## Calculated minimum optical phonon frequency and mean nearest-neighbour distance of crystals that contain tantalum

This page gathers minimum optical phonon frequency and mean nearest-neighbour distance for 7 crystals that contain tantalum. None of these numbers are measured. They come from PET-OMAD-S calculations run in UPET 0.3.1.

| crystal | structure | min. optical phonon at Γ (cm⁻¹) | mean nearest-neighbour distance (Å) |
|---|---|---|---|
| TaNbRu2 | Heusler | 133.1 | 2.7181 |
| TaNbMo2 | P4/mmm | 110.6 | 2.7636 |
| Ta2CuRu | I4/mmm | 99.5 | 2.7375 |
| TiTaCuRu | F-43m | 90.6 | 2.6731 |
| Ta3Nb2C5 | C2/m | 88.3 | 2.2094 |
| TaNbV2O10 | Pm | 11.3 | 1.7817 |
| SrTaP2Br | Ima2 | -46.6 | 2.5621 |

On the whole, a larger mean nearest-neighbour distance goes with a higher minimum optical phonon frequency in this table. Expect some exceptions. An example that breaks the pattern: TaNbMo2 (mean nearest-neighbour distance 2.7636 Å, minimum optical phonon frequency 110.6 cm⁻¹) and TaNbRu2 (mean nearest-neighbour distance 2.7181 Å, minimum optical phonon frequency 133.1 cm⁻¹). Although the mean nearest-neighbour distance of TaNbMo2 is larger, its minimum optical phonon frequency is lower.

Phonon frequencies below zero in this table are imaginary frequencies written with a minus sign. Any such frequency means the structure cannot be stable in this form. Whether all of these crystals can be made is not something these calculations answer. Some of them exist only on paper so far.